### A table of arsenic vacancies with their outward shift of the neighbours and defect formation energy

In this exercise we look at 21 arsenic vacancies. For each one, the outward shift of the neighbours and defect formation energy were calculated with r2SCAN, using VASP.

```
crystal,crystal structure,defect,mean outward shift of neighbours (Å),defect formation energy (eV)
AlGa5Sb2As4,Cm,"As vacancy (site 2 of 4), cell of 23 atoms",-0.19,2.846
Sr3AsBr3,Pm-3m,"As vacancy, cell of 27 atoms",0.07,4.827
Al4BAs5,R3m,"As vacancy (site 2 of 5), cell of 29 atoms",0.41,3.170
BAsO4,I-4,"As vacancy, cell of 29 atoms",-0.30,9.434
BiAs,R3m,"As vacancy, cell of 31 atoms",-0.15,1.532
K5SnAs3,P2_1/c,"As vacancy (6-fold site), cell of 35 atoms",-0.15,1.857
Pd2As,P-62m,"As vacancy (site 2 of 2), cell of 26 atoms",-0.07,0.581
SbAs,R3m,"As vacancy, cell of 31 atoms",-0.12,1.500
AlGa5As2N4,P3m1,"As vacancy (next to 3 Al and 1 Ga), cell of 35 atoms",-0.37,-0.312
Sb2AsS2,C2/m,"As vacancy, cell of 29 atoms",-0.07,1.627
GaIn5As5P,P3m1,"As vacancy (site 5 of 5), cell of 35 atoms",-0.32,2.840
TaAs2,C2/m,"As vacancy (5-fold site), cell of 35 atoms",0.05,3.045
AlGaAsN,P3m1,"As vacancy (next to 3 Al and 1 Ga), cell of 31 atoms",-0.08,1.899
GaIn4As5,R3m,"As vacancy (site 5 of 5), cell of 29 atoms",-0.30,2.663
GaAlAs2,Cm,"As vacancy (site 6 of 6), cell of 35 atoms",-0.13,3.797
Ga5As4P,R3m,"As vacancy (site 1 of 4), cell of 29 atoms",-0.24,3.674
GaInAs2,R3m,"As vacancy (next to 1 Ga and 3 In), cell of 27 atoms",-0.24,2.489
AlGa2In2As5,Cm,"As vacancy (next to 3 Ga and 1 In), cell of 29 atoms",-0.19,3.263
Ga2SbAs,P-4m2,"As vacancy, cell of 31 atoms",-0.20,3.642
AlInAs2,Cm,"As vacancy (site 1 of 6), cell of 23 atoms",-0.08,3.852
Nb2AsC,P6_3/mmc,"As vacancy, cell of 31 atoms",0.03,2.544
```

The outward shift of the neighbours ranges from -0.37 Å for the As vacancy in AlGa5As2N4 up to 0.41 Å for the As vacancy in Al4BAs5. There is no obvious tendency linking defect formation energy and outward shift of the neighbours among these crystals. Splitting the table helps here. The 10 crystals that contain gallium average -0.23 Å in outward shift of the neighbours, while the rest average -0.03 Å. Each defect is neutral, and any atom added or removed is exchanged with its pure element.